# Results for sheets that contain phosphorus: mean nearest-neighbour distance, energy above the bulk and layer spacing

This table gathers calculated values of the mean nearest-neighbour distance, energy above the bulk and layer spacing for 7 sheets that contain phosphorus. All of them come from PBE+D3(BJ) calculations run in the unnamed plane-wave code.

| crystal | form | mean nearest-neighbour distance (Å) | energy above the bulk (J/m²) | layer spacing (Å) |
|---|---|---|---|---|
| TiGePTe2 | 3 layers | 2.65 | 0.6 | 9.94 |
| MoPI | 4 layers | 2.55 | 1.3 | 6.20 |
| MoPBr | 4 layers | 2.49 | 1.1 | 6.08 |
| VBiP2Br2 | 2 layers | 2.49 | 0.4 | 5.77 |
| GeP | 3 layers | 2.36 | 0.6 | 5.97 |
| SiGe5AsP5 | 3 layers | 2.35 | 0.5 | 6.17 |
| Cu2WP2Cl2 | 4 layers | 2.27 | 0.5 | 5.07 |

The largest mean nearest-neighbour distance in this set belongs to TiGePTe2 (2.65 Å), and the smallest mean nearest-neighbour distance belongs to Cu2WP2Cl2 (2.27 Å). For most pairs of crystals in the table, the one whose mean nearest-neighbour distance is larger also has the larger layer spacing. A counterexample appears with VBiP2Br2 and SiGe5AsP5: with 2.49 Å against 2.35 Å, VBiP2Br2 has the larger mean nearest-neighbour distance, and still its layer spacing is smaller, at 5.77 Å compared with 6.17 Å.